Minimum direct gap and ionisation energy of films that contain germanium

The table below lists the minimum direct gap and ionisation energy of 15 films that contain germanium, calculated with r2SCAN in VASP.

```
crystal           crystal structure              film  minimum direct gap (eV)  ionisation energy (eV)
SiGe(010)                        Cm   3.9 Å, H-capped                    2.299                     5.1
ZrGeTe4(110)                 Cmc2_1            11.6 Å                    0.665                     4.9
GeSn5C4(11-20)                  R3m             3.7 Å                    0.902                     5.0
GeTe(11-20)                     R3m            10.4 Å                    0.957                     4.9
Si3Ge(110)                     Pmma   6.9 Å, H-capped                    2.166                     5.6
ZrGeO4(101)                  I4_1/a             4.4 Å                    3.917                     7.3
Si2GeSn(11-20)                  R3m   6.2 Å, H-capped                    1.721                     4.9
GeSn(001)                      Pmma   6.2 Å, H-capped                    0.903                     5.1
CaGaGeH(11-20)                 P3m1             6.2 Å                    0.685                     4.2
CdGeAs2(110)                  I-42d            16.8 Å                    0.813                     5.2
SiGe3(010)                     Imm2  13.1 Å, H-capped                    0.710                     4.4
Sc2Ge2Te4Se(010)                 Cm            11.5 Å                    1.448                     5.1
GeO2(0001)                   P3_221             7.6 Å                    3.452                     8.6
Al4GeO8(001)                   C2/m            15.2 Å                    2.775                     6.9
SiGe4(100)                     C2/m  17.2 Å, H-capped                    1.139                     4.5
```

Crystals with a higher ionisation energy tend to have a larger minimum direct gap as well. An exception: CdGeAs2(110) has a higher ionisation energy than Si2GeSn(11-20) (5.2 eV and 4.9 eV), but the minimum direct gap of CdGeAs2(110), 0.813 eV, is smaller than that of Si2GeSn(11-20), 1.721 eV. Another counterexample follows from the values for GeSn5C4(11-20) and SiGe4(100). The ionisation energy is 5.0 eV for GeSn5C4(11-20) and 4.5 eV for SiGe4(100), and the minimum direct gap is 0.902 eV for GeSn5C4(11-20) and 1.139 eV for SiGe4(100), so GeSn5C4(11-20) has the higher ionisation energy but its minimum direct gap is smaller. Although the ionisation energy of SiGe(010) (5.1 eV) nearly equals that of CdGeAs2(110) (5.2 eV), the minimum direct gap differs clearly, 2.299 eV for SiGe(010) and 0.813 eV for CdGeAs2(110). The mean minimum direct gap is 3.381 eV over the 3 crystals that contain oxygen and 1.201 eV over the rest.